**Density, net spin moment per atom and mean nearest-neighbour distance for a set of crystals of three elements**

The following table gives calculated values for 9 crystals of three elements: the density, net spin moment per atom and mean nearest-neighbour distance, obtained with r2SCAN in VASP 6.6.1. The mean atomic mass in the table is fixed by the formula of each crystal, so no calculation is needed for it.

| crystal | density (g/cm³) | net moment per atom (μB) | mean nearest-neighbour distance (Å) | mean atomic mass (u) |
|---|---|---|---|---|
| Cs2MnSe2 (Ibam) | 4.26 | 1.0 | 3.018 | 95.7 |
| V4GaSe8 (F-43m) | 5.66 | 0.4 | 2.423 | 69.6 |
| MnCdS2 (P-3m1) | 5.03 | 1.2 | 2.647 | 57.9 |
| TaFeO4 (P2_1/c) | 7.43 | 0.8 | 1.980 | 50.1 |
| VCdO3 (Cmcm) | 4.31 | 0.2 | 1.867 | 42.3 |
| VMoO5 (P4/n) | 4.09 | 0.1 | 1.724 | 32.4 |
| V2AlB2 (Cmmm) | 4.88 | 0.4 | 2.064 | 30.1 |
| CrNiO4 (Cmcm) | 4.26 | 0.3 | 1.713 | 29.1 |
| NaNiO2 (C2/m) | 4.84 | 0.2 | 2.001 | 28.4 |

There is a general trend in the table. When the mean nearest-neighbour distance is larger, the net spin moment per atom is in most cases larger as well. An exception can be seen in V4GaSe8 and TaFeO4. With a mean nearest-neighbour distance of 2.423 Å against 1.980 Å, V4GaSe8 has the larger mean nearest-neighbour distance, and still its net spin moment per atom is smaller: 0.4 μB against 0.8 μB for TaFeO4.